**Calculated mean nearest-neighbour distance, density of states near the Fermi level and formation energy of crystals of space group P-62m**

The table below lists the mean nearest-neighbour distance, density of states near the Fermi level and formation energy of 16 crystals of space group P-62m, as I calculated them with r2SCAN in VASP 6.6.1.

```
crystal      mean nearest-neighbour distance (Å)  DOS within 0.2 eV of the Fermi level (states/eV per atom)  formation energy (eV/atom)
Y3CrO6                                    2.0541                                                       0.54                      -3.203
La3TiO6                                   2.1345                                                       0.40                      -3.408
Ti3Co3Si2Sn                               2.3903                                                       0.72                      -0.554
Ti3Co3Si2Ge                               2.4030                                                       0.69                      -0.673
ZrRuSi                                    2.5787                                                       0.42                      -1.000
GaPd2                                     2.5794                                                       0.44                      -0.599
ZrRuAs                                    2.6130                                                       0.62                      -0.955
YGaPt                                     2.7711                                                       0.66                      -1.188
YAgSi                                     2.7773                                                       0.13                      -0.656
Ti5V                                      2.8051                                                       1.37                       0.077
ThAlIr                                    2.8061                                                       0.53                      -1.051
ThCoPb                                    2.8817                                                       0.31                      -0.250
ZrTi5                                     2.9128                                                       1.01                       0.027
Hf5Ta                                     3.0640                                                       1.01                       0.086
Hf5Cd                                     3.1050                                                       0.68                       0.043
ScHf5                                     3.1193                                                       0.63                      -0.008
```

No crystal here has a mean nearest-neighbour distance above that of ScHf5 (3.1193 Å) or below that of Y3CrO6 (2.0541 Å). The formation energy tends to grow with the mean nearest-neighbour distance, with some exceptions.

The tendency does not hold for ThAlIr and Ti3Co3Si2Sn. The mean nearest-neighbour distance of ThAlIr is larger (2.8061 Å against 2.3903 Å), but its formation energy (-1.051 eV/atom) is lower than that of Ti3Co3Si2Sn (-0.554 eV/atom). YGaPt and Ti3Co3Si2Ge also go against the tendency: YGaPt has the larger mean nearest-neighbour distance (2.7711 Å against 2.4030 Å), yet its formation energy is lower than that of Ti3Co3Si2Ge (-1.188 eV/atom against -0.673 eV/atom).